The 8 crystals that contain titanium in the table below were treated with PBEsol in Quantum ESPRESSO 7.5, and their calculated formation energies are listed. The mean atomic mass is not a calculated quantity but follows directly from the chemical formula.

```json
[
  {"crystal": "HfTi2Ni2Si3 (Pm)", "formation energy (eV/atom)": -0.511, "mean atomic mass (u)": 59.48},
  {"crystal": "Hf2TiNb2N5 (R3m)", "formation energy (eV/atom)": -1.660, "mean atomic mass (u)": 66.07},
  {"crystal": "Ti2W (Cmmm)", "formation energy (eV/atom)": 0.024, "mean atomic mass (u)": 93.19},
  {"crystal": "Mg3TiB8 (P6/mmm)", "formation energy (eV/atom)": -0.325, "mean atomic mass (u)": 17.27},
  {"crystal": "Zr2HfTiO8 (Pmm2)", "formation energy (eV/atom)": -3.375, "mean atomic mass (u)": 44.73},
  {"crystal": "TiNiSi2 (Pmn2_1)", "formation energy (eV/atom)": -0.630, "mean atomic mass (u)": 40.68},
  {"crystal": "Ti2FeS4 (C2/m)", "formation energy (eV/atom)": -1.279, "mean atomic mass (u)": 39.97},
  {"crystal": "Ba4HfTi2SnO12 (Amm2)", "formation energy (eV/atom)": -3.062, "mean atomic mass (u)": 56.71}
]
```

For the crystals in the table, the formation energy and the mean atomic mass appear to be unrelated. Ti2W shows the highest formation energy (0.024 eV/atom) and Zr2HfTiO8 the lowest (−3.375 eV/atom).